**Crystals that contain zinc: calculated effective hole mass, formation energy and mean nearest-neighbour distance**

Collected here are the effective hole mass, formation energy and mean nearest-neighbour distance of 8 crystals that contain zinc. None of the values is taken from experiment, since each was obtained in an r2SCAN calculation with the unnamed plane-wave code.

| crystal | structure | hole mass (mₑ) | formation energy (eV/atom) | mean nearest-neighbour distance (Å) |
|---|---|---|---|---|
| ZnInAsTe | R3m | 0.38 | −0.4687 | 2.54 |
| ZnAg2SiSe2S2 | C2 | 1.03 | −0.5171 | 2.30 |
| Zn5Cd2Te6S | R3m | 0.32 | −0.5645 | 2.62 |
| Zn3Hg2SeS4 | I-4m2 | 0.28 | −0.6648 | 2.42 |
| MgZn5Te3S3 | P31m | 0.35 | −0.7581 | 2.44 |
| MgZnSiS4 | Imma | 1.09 | −0.8784 | 2.35 |
| Zn2AlAgSO3 | Cm | 2.43 | −1.5676 | 1.95 |
| Sc2Zn2GaInO8 | Cm | 1.97 | −2.4065 | 2.00 |

On the whole, the mean nearest-neighbour distance is smaller where the effective hole mass is larger, even if not every pair of crystals follows this pattern. An exception to the trend appears when ZnInAsTe is compared with Zn3Hg2SeS4. The effective hole mass of ZnInAsTe, 0.38 mₑ, is larger than that of Zn3Hg2SeS4, 0.28 mₑ, and still its mean nearest-neighbour distance is larger, 2.54 Å against 2.42 Å.